For 14 crystals of space group Imm2 we calculated the Debye temperature and density with MACE-MPA-0 in MACE, and the results are in the table below.

\begin{tabular}{lrr}
\hline
crystal & elastic Debye temperature (K) & density (g/cm³) \\
\hline
Co2NiCu & 439.8 & 8.919 \\
Ta2NbCo12Mo & 441.8 & 10.834 \\
AlGa2Sb2As & 258.9 & 4.865 \\
ZrNbCrN3 & 478.6 & 7.167 \\
Si5Sn & 412.9 & 3.151 \\
Hf2GeC & 287.5 & 12.188 \\
ZnAl2Ga2CdO8 & 531.9 & 5.472 \\
Zn4CdO5 & 351.4 & 5.708 \\
TaVN2 & 522.3 & 10.827 \\
Si3GeC2 & 600.8 & 3.769 \\
Ta2AlRhO8 & 504.2 & 7.716 \\
Cd2MoC2 & 232.0 & 6.135 \\
TiMo3N2 & 481.5 & 8.313 \\
MgZn2Se3 & 256.7 & 4.364 \\
\hline
\end{tabular}

We see no clear connection between the density and the Debye temperature here. In terms of density, Si5Sn sits at the low end with 3.151 g/cm³ and Hf2GeC at the high end with 12.188 g/cm³. The 3 crystals that contain tantalum have a mean density of 9.792 g/cm³, the others one of 6.368 g/cm³.